### Films with (100) faces: density of states near the Fermi level, work function and maximum atomic spin moment

For 6 films with (100) faces, density of states near the Fermi level, work function and maximum atomic spin moment were calculated with PBEsol, using VASP 6.6.1. The results are tabulated below.

| crystal | crystal structure | film | DOS within 0.2 eV of the Fermi level (states/eV per atom) | work function (eV) | max. spin moment of an atom (μB) |
|---|---|---|---|---|---|
| MgCuO2(100) | Pmn2_1 | 5.0 Å | 0.46 | 4.934 | 0.61 |
| ZrFe2Si2(100) | I4/mmm | 3.8 Å | 0.88 | 4.633 | 1.42 |
| Co4Ni(100) | C2/m | 7.1 Å | 1.13 | 4.610 | 1.81 |
| TaMnGe4(100) | C2/m | 8.2 Å | 0.67 | 4.560 | 1.85 |
| TiVNiGe(100) | Pmn2_1 | 6.3 Å | 1.12 | 4.468 | 1.58 |
| Mn2Fe2Co(100) | C2/m | 5.7 Å | 1.38 | 4.171 | 3.01 |

A larger work function generally goes with a smaller maximum atomic spin moment, though not in every case. Co4Ni(100) and TiVNiGe(100) go against this tendency. Co4Ni(100) has the larger work function (4.610 eV against 4.468 eV), yet its maximum atomic spin moment is larger: 1.81 μB against 1.58 μB. The largest work function in the table belongs to MgCuO2(100) (4.934 eV), the smallest to Mn2Fe2Co(100) (4.171 eV).